This table holds calculated values, not measured ones: the maximum atomic spin moment and band gap on the k-point mesh of 7 crystals of space group C2/c that contain fluorine, obtained with PBE+U in VASP. Gaps under 0.1 eV are given as zero.

```
crystal   max. spin moment of an atom (μB)  gap on the k-point mesh (eV)
CsFeCuF6                               4.4                          0.52
FeRuO2F2                               4.3                          0.43
BaMn2F7                                4.3                          0.21
MnTlO2F2                               3.9                          1.55
VAgF4                                  1.9                          1.99
VTeO4F                                 1.8                          1.15
Ni2AgF7                                1.7                          0.00
```

I find the largest maximum atomic spin moment for CsFeCuF6, 4.4 μB, and the smallest for Ni2AgF7, 1.7 μB. Knowing the maximum atomic spin moment of a crystal in this table tells me little about its band gap on the k-point mesh.